### Crystals of space group Pm that contain germanium: lattice parameter b, shear modulus and density

Calculations with PET-OMat-S in UPET supply the lattice parameter b, shear modulus and density of the 10 crystals of space group Pm that contain germanium shown below.

\begin{tabular}{lrrr}
\hline
crystal & b (Å) & shear modulus (GPa) & density (g/cm³) \\
\hline
PtIr3Ge4 & 3.700 & 69 & 13.6 \\
Ni3Pt5Si6Ge2 & 3.569 & 58 & 10.4 \\
Pd5Pt3Si4Ge4 & 3.603 & 51 & 9.9 \\
Ni2PtSi2Ge & 3.335 & 51 & 9.2 \\
Ni3PtSiGe3 & 3.519 & 51 & 9.1 \\
CoNi2PtSi2Ge2 & 3.419 & 64 & 8.7 \\
Pd4SiGe3 & 3.533 & 44 & 8.6 \\
CoNi6IrSi4Ge4 & 3.369 & 63 & 7.9 \\
TaSi3Ge2C2 & 3.001 & 70 & 6.2 \\
Ti2Mo2Si3Ge & 3.007 & 70 & 6.0 \\
\hline
\end{tabular}

In general, a larger lattice parameter b is accompanied by a higher density, though the relation is not strict. The tendency does not hold for Pd4SiGe3 and Ni2PtSi2Ge. With a lattice parameter b of 3.533 Å, Pd4SiGe3 lies above Ni2PtSi2Ge at 3.335 Å, yet the density of Pd4SiGe3 is lower, with 8.6 g/cm³ against 9.2 g/cm³. The lattice parameter b ranges from 3.001 Å for TaSi3Ge2C2 to 3.700 Å for PtIr3Ge4. The mean lattice parameter b is 3.524 Å for the 6 crystals that contain platinum, as against 3.228 Å for the rest of the table.